Calculated mean nearest-neighbour distance and surface energy for films that contain oxygen

Below are the calculated mean nearest-neighbour distance and surface energy of 8 films that contain oxygen. The calculations used MACE-MPA-0 as implemented in MACE 0.3.16.

```
crystal          crystal structure    film  mean nearest-neighbour distance (Å)  surface energy (J/m²)
MgGeO3(100)                   C2/m   6.2 Å                               1.8389                   0.27
CuScO2(10-10)                 R-3m   3.7 Å                               1.8933                   1.81
TiTaO4(100)                  I-4m2   5.9 Å                               1.9056                   0.78
LaTaO4(100)                  I-4m2   4.0 Å                               1.9831                   0.51
ZrO2(100)                 P4_2/nmc  14.3 Å                               2.0673                   0.80
MgSn2O3(010)                P2_1/m   6.0 Å                               2.0685                   0.53
SrZrO2(11-20)                  R3m   7.3 Å                               2.1187                   0.46
BaSrZrHfO6(100)                I-4  11.7 Å                               2.1575                   1.07
```

No clear connection between mean nearest-neighbour distance and surface energy can be seen among these crystals.